This table lists the mean nearest-neighbour distance and density of states near the Fermi level of 10 films with (001) faces. All values were calculated with PBEsol in Quantum ESPRESSO.

| crystal | crystal structure | film | mean nearest-neighbour distance (Å) | DOS within 0.2 eV of the Fermi level (states/eV per atom) |
|---|---|---|---|---|
| TiC(001) | – | 11 Å, Ti at the surface | 2.110 | 0.16 |
| Ag(001) | fcc | 10.3 Å | 2.844 | 0.26 |
| Au(001) | fcc | 10.2 Å | 2.864 | 0.27 |
| PdSi(001) | Pnma | 15.2 Å | 2.423 | 0.37 |
| HfMoSi(001) | Pnma | 12.2 Å | 2.561 | 0.53 |
| CoCu2(001) | I4/mmm | 11.0 Å | 2.449 | 0.90 |
| RhO2(001) | rutile | 4.6 Å | 1.885 | 1.03 |
| Ni2Cu3(001) | C2/m | 7.9 Å | 2.408 | 1.20 |
| Ru(001) | fcc | 9.4 Å | 2.609 | 1.50 |
| Ti(001) | fcc | 16.2 Å | 2.807 | 1.93 |

The density of states near the Fermi level and the mean nearest-neighbour distance do not follow each other in any clear way here.